## Calculated elastic constant C11 and volume per atom of crystals that contain cadmium

Below are the elastic constant C11 and volume per atom of 10 crystals that contain cadmium. All values come from PBEsol calculations run in the unnamed code.

| crystal | C11 (GPa) | volume per atom (Å³) |
|---|---|---|
| In4CdSb4S (R3m) | 74.3 | 32.765 |
| CdS (rock salt) | 143.0 | 19.652 |
| Cd5S4O (I-4m2) | 101.7 | 22.613 |
| CdPtTeSe (P4/mmm) | 155.1 | 21.553 |
| Cd5Te4Se (I4/mmm) | 87.0 | 26.111 |
| SrZnCdAs2 (P3m1) | 106.0 | 23.500 |
| CdO (rock salt) | 213.9 | 12.897 |
| HfCdN2 (P3m1) | 323.7 | 13.418 |
| Cd2Si (antifluorite) | 84.5 | 21.462 |
| CdS (zinc blende) | 74.4 | 24.700 |

The largest volume per atom in the table belongs to In4CdSb4S, at 32.765 Å³, and the smallest to CdO, at 12.897 Å³. As a rule, a larger volume per atom goes along with a lower elastic constant C11 in this table. The trend does not hold for SrZnCdAs2 and Cd2Si. Although SrZnCdAs2 has the larger volume per atom (23.500 Å³ against 21.462 Å³), its elastic constant C11 is higher: 106.0 GPa against 84.5 GPa. The 4 crystals that contain sulfur have a mean volume per atom of 24.933 Å³, and the others one of 19.823 Å³.

Some of these crystals exist only on paper, and calculations like these do not tell whether all of them can be made.